The table below lists the density, longitudinal speed of sound and lattice parameter a of 10 crystals with the rock-salt structure, all calculated with PET-MAD-S 1.6 in UPET 0.3.1.

| crystal | density (g/cm³) | longitudinal speed of sound (km/s) | a (Å) |
|---|---|---|---|
| HgTe | 9.590 | 2.84 | 6.1030 |
| CdSe | 6.932 | 3.87 | 5.6815 |
| InTe | 6.641 | 3.01 | 6.2356 |
| GeSn | 6.638 | 3.59 | 5.7636 |
| SnSe | 5.990 | 3.77 | 6.0295 |
| VC | 5.874 | 9.03 | 4.1444 |
| LaP | 5.157 | 5.26 | 6.0260 |
| MgTe | 4.782 | 4.27 | 5.9531 |
| TiP | 4.214 | 7.32 | 4.9902 |
| NaH | 1.456 | 5.74 | 4.7840 |

Longitudinal speed of sound and lattice parameter a tend to move in opposite directions here. The crystals with a higher longitudinal speed of sound mostly show a smaller lattice parameter a. LaP and CdSe go against this. LaP has the higher longitudinal speed of sound of the two (5.26 km/s against 3.87 km/s), yet its lattice parameter a is larger: 6.0260 Å against 5.6815 Å. For the 3 crystals that contain tellurium, the longitudinal speed of sound averages 3.37 km/s. The others average 5.51 km/s. The highest longitudinal speed of sound belongs to VC (9.03 km/s), the lowest to HgTe (2.84 km/s).